The following table collects calculated band gap and density for 17 crystals of space group P4mm that contain oxygen. We obtain them with optB88-vdW in SIESTA. Unlike the other columns, the mean atomic mass comes from the formula alone, not from the calculations.

```
crystal    band gap (eV)  mean atomic mass (u)  density (g/cm³)
KNbO3              1.434                    36             4.54
CaTi2SnO6          1.441                    35             4.61
BaCaTi2O6          1.767                    37             4.94
LuScCl2O2          3.843                    54             5.56
CuSnO2             0.000                    54             5.77
BaTiO3             1.775                    47             5.87
CaTi2PbO6          2.033                    44             5.90
CdCuSn2O4          0.000                    60             5.91
Ba2ZrTiO6          2.323                    51             5.97
LuScBr2O2          3.320                    69             5.98
LuScI2O2           1.946                    84             6.33
Ba2TiSnO6          1.916                    54             6.35
Ba2TiPbO6          0.530                    63             6.91
Ba2HfTiO6          2.402                    60             7.08
ZnPbO2             1.693                    76             7.77
PbTiO3             1.872                    61             7.80
HfPbO3             2.371                    87             9.95
```

In most cases, a crystal with a higher mean atomic mass also shows a higher density. The tendency does not hold for LuScI2O2 and PbTiO3. Although LuScI2O2 has a higher mean atomic mass (84 u against 61 u), its density is lower than that of PbTiO3 (6.33 g/cm³ against 7.80 g/cm³). Although the atoms of LuScI2O2 are heavier, it is the less dense of the two, because they take up more room: 22.103 Å³ per atom against 12.906 Å³ for PbTiO3. The lowest density belongs to KNbO3 (4.54 g/cm³), the highest density to HfPbO3 (9.95 g/cm³). If we average over the 5 crystals that contain lead, we obtain a density of 7.67 g/cm³. The remaining crystals give 5.74 g/cm³. When one element moves down its group and the rest stays the same, the density increases each time: LuScCl2O2 5.56 g/cm³, LuScBr2O2 5.98 g/cm³, LuScI2O2 6.33 g/cm³.